## Computed maximum zone-centre phonon frequency without LO shift, band gap and minimum optical phonon frequency across crystals of space group I-42d

Calculations with r2SCAN in the unnamed code provided the maximum zone-centre phonon frequency without LO shift, band gap and minimum optical phonon frequency of 11 crystals of space group I-42d, which are summarized in the table below. The mean atomic mass requires no calculation of the crystal. It is obtained from the formula alone.

| crystal | max. phonon at Γ, no LO shift (cm⁻¹) | band gap (eV) | mean atomic mass (u) | min. optical phonon at Γ (cm⁻¹) |
|---|---|---|---|---|
| Hg2SeS | 259 | 0.000 | 128.1 | 14.8 |
| AlAuS2 | 445 | 1.274 | 72.0 | -50.5 |
| MgGeAs2 | 293 | 1.215 | 61.7 | 76.9 |
| MgGeSb2 | 258 | 0.693 | 85.1 | 49.5 |
| MgGeN2 | 756 | 3.187 | 31.2 | 258.7 |
| NaInS2 | 334 | 2.519 | 50.5 | 86.2 |
| TlCuSe2 | 191 | 0.000 | 106.5 | 45.3 |
| MgGeBi2 | 233 | 0.000 | 128.7 | 26.9 |
| AlGaBi2 | 288 | 0.000 | 128.7 | 40.0 |
| MgGeP2 | 389 | 1.733 | 39.7 | 114.8 |
| GeSnP2 | 353 | 0.000 | 63.3 | 62.2 |

The mean atomic mass and the band gap tend to move in opposite directions: a higher mean atomic mass usually comes with a smaller band gap. Not every pair follows the rule. For MgGeSb2 the mean atomic mass is 85.1 u and for GeSnP2 it is 63.3 u, yet the band gap of MgGeSb2 (0.693 eV) is larger than that of GeSnP2 (0.000 eV). When reading the phonon table, treat each negative frequency as an imaginary one. A structure with an imaginary frequency is not stable in this form.